Table of volume per atom and density for crystals of space group C2/m that contain carbon

Here you find calculated volume per atom and density for 12 crystals of space group C2/m that contain carbon. The method is PBE, and the program is the unnamed code. The mean atomic mass does not come from the calculations. You can get it from the formula alone.

\begin{tabular}{lrrr}
\hline
crystal & volume per atom (Å³) & density (g/cm³) & mean atomic mass (u) \\
\hline
SiB5C & 8.9 & 2.5 & 13.4 \\
MgAlC2N2 & 10.4 & 2.7 & 17.2 \\
ScAlC2N2 & 10.6 & 3.2 & 20.7 \\
Hf2C5 & 12.3 & 8.0 & 59.6 \\
PC2 & 12.7 & 2.4 & 18.3 \\
GaPtC2N2 & 13.1 & 6.7 & 52.8 \\
SiC4 & 13.2 & 1.9 & 15.2 \\
GaAuC2N2 & 14.6 & 6.0 & 53.1 \\
MgAuC2N2 & 14.8 & 5.1 & 45.6 \\
Hf3C2 & 15.0 & 12.4 & 111.9 \\
YZnC2N2 & 16.9 & 3.4 & 34.4 \\
Ba2Tl3C & 33.0 & 7.5 & 150.0 \\
\hline
\end{tabular}

The density spans from 1.9 g/cm³ for SiC4 to 12.4 g/cm³ for Hf3C2. As a rule, a higher density comes with a higher mean atomic mass. There may be exceptions.

Take SiB5C and PC2. The density of SiB5C is higher (2.5 g/cm³ vs. 2.4 g/cm³), but its mean atomic mass is lower (13.4 u vs. 18.3 u). This goes against the trend. The volume per atom is 12.7 Å³ for PC2 and 8.9 Å³ for SiB5C. This explains why PC2 is less dense, even with heavier atoms. Density is mass per atom divided by volume per atom.